The table lists the mean nearest-neighbour distance and Fermi velocity of 9 crystals that contain niobium, calculated with PBE in ABINIT 10.8.3.

| crystal | structure | mean nearest-neighbour distance (Å) | mean Fermi velocity (×10⁵ m/s) |
|---|---|---|---|
| TiNbRu2 | P4/mmm | 2.68 | 3.4 |
| NbN | zinc blende | 2.06 | 3.7 |
| NbRuSi | half-Heusler | 2.56 | 3.1 |
| NbV | CsCl type | 2.74 | 3.9 |
| TaNbMo | P3m1 | 2.78 | 4.8 |
| NbVC2 | P-6m2 | 2.08 | 4.2 |
| NbW | CsCl type | 2.81 | 7.7 |
| NbAlRu2 | P4/mmm | 2.67 | 4.4 |
| NbMo | CsCl type | 2.80 | 8.4 |

Crystals with a higher Fermi velocity mostly had a larger mean nearest-neighbour distance as well. NbVC2 and TiNbRu2 went against this. NbVC2 had the higher Fermi velocity, 4.2 ×10⁵ m/s against 3.4 ×10⁵ m/s, but its mean nearest-neighbour distance, 2.08 Å, was smaller than the 2.68 Å of TiNbRu2. NbW had the largest mean nearest-neighbour distance, 2.81 Å, and NbN the smallest, 2.06 Å.